Transverse speed of sound, lattice parameter a, shear modulus and effective electron mass of crystals with the cubic perovskite structure

The table below lists the transverse speed of sound, lattice parameter a, shear modulus and effective electron mass of 11 crystals with the cubic perovskite structure, as calculated with PBE in GPAW 26.7.0.

```
crystal,transverse speed of sound (km/s),a (Å),shear modulus (GPa),electron mass (mₑ)
CsPbI3,1.2,6.405,7,0.18
BaZrO3,3.9,4.225,94,0.50
SrTiO3,4.7,3.942,109,0.59
CaSnO3,4.1,4.056,84,0.21
RbSnBr3,1.5,5.879,8,0.13
PbZrO3,3.2,4.177,79,0.28
BaTiO3,4.2,4.029,107,0.60
CaHfO3,3.8,4.121,92,0.52
RbNiF3,2.9,4.125,40,2.27
SnPbO3,3.0,4.115,81,0.23
SnSiO3,4.3,3.717,118,0.30
```

The lattice parameter a is largest for CsPbI3, with 6.405 Å, and smallest for SnSiO3, with 3.717 Å. A higher transverse speed of sound is usually accompanied by a smaller lattice parameter a in this table. An exception is BaZrO3 compared with SnPbO3. Its transverse speed of sound is higher: 3.9 km/s versus 3.0 km/s. Its lattice parameter a is larger: 4.225 Å versus 4.115 Å.